The unnamed code was used to calculate mean nearest-neighbour distance and density at the r2SCAN level for 10 crystals with the fcc structure, and the table reports the values obtained.

| crystal | mean nearest-neighbour distance (Å) | density (g/cm³) |
|---|---|---|
| Hf | 3.164 | 13.2 |
| Ta | 2.976 | 16.1 |
| Na | 3.764 | 1.0 |
| Ni | 2.459 | 9.3 |
| La | 3.731 | 6.3 |
| Ac | 4.026 | 8.2 |
| Tc | 2.724 | 11.4 |
| In | 3.340 | 7.2 |
| Re | 2.753 | 21.0 |
| Sr | 4.307 | 2.6 |

The highest density in the table belongs to Re (21.0 g/cm³), the lowest to Na (1.0 g/cm³). Crystals with a higher density mostly have a smaller mean nearest-neighbour distance. Ta and Ni deviate from this tendency. Ta has the higher density of the two (16.1 g/cm³ against 9.3 g/cm³), yet its mean nearest-neighbour distance is larger than that of Ni (2.976 Å against 2.459 Å). The comparison of Ac with La gives a further deviation. Although the density of Ac is higher (8.2 g/cm³ against 6.3 g/cm³), the mean nearest-neighbour distance of Ac is larger (4.026 Å against 3.731 Å).